Density, static permittivity and minimum optical phonon frequency calculated for crystals that contain selenium

For 8 crystals that contain selenium, the density, static permittivity and minimum optical phonon frequency were calculated with PBEsol using the unnamed plane-wave code and are given below.

| crystal | density (g/cm³) | static relative permittivity | min. optical phonon at Γ (cm⁻¹) |
|---|---|---|---|
| Li2HgSiSe4 (I-42m) | 4.93 | 12 | 39.1 |
| Mg2TeSe (I-42d) | 3.59 | 8 | 58.5 |
| Li2H6SeSO10 (P1) | 2.45 | 6 | 55.8 |
| MgSe (wurtzite) | 3.28 | 7 | 54.1 |
| GaAgSiSe4 (I-4) | 5.04 | 10 | 49.1 |
| Zn4BeSe5 (I-4) | 5.23 | 10 | 79.5 |
| Mg3ZnSe4 (P-43m) | 3.74 | 8 | 71.5 |
| LiAgB2Se4 (I-4) | 5.21 | 10 | 54.2 |

Crystals with a higher static permittivity mostly have a higher density as well. The tendency fails for Li2HgSiSe4 and Zn4BeSe5. Although Li2HgSiSe4 has the higher static permittivity, 12 against 10, its density of 4.93 g/cm³ is lower than the 5.23 g/cm³ of Zn4BeSe5. A mean density of 3.54 g/cm³ is found for the 3 crystals that contain magnesium, against 4.57 g/cm³ for the remaining ones. Among these crystals, the density is highest for Zn4BeSe5, at 5.23 g/cm³, and lowest for Li2H6SeSO10, at 2.45 g/cm³. The calculations leave open whether all of these crystals can be made. Some of them have only been proposed on paper.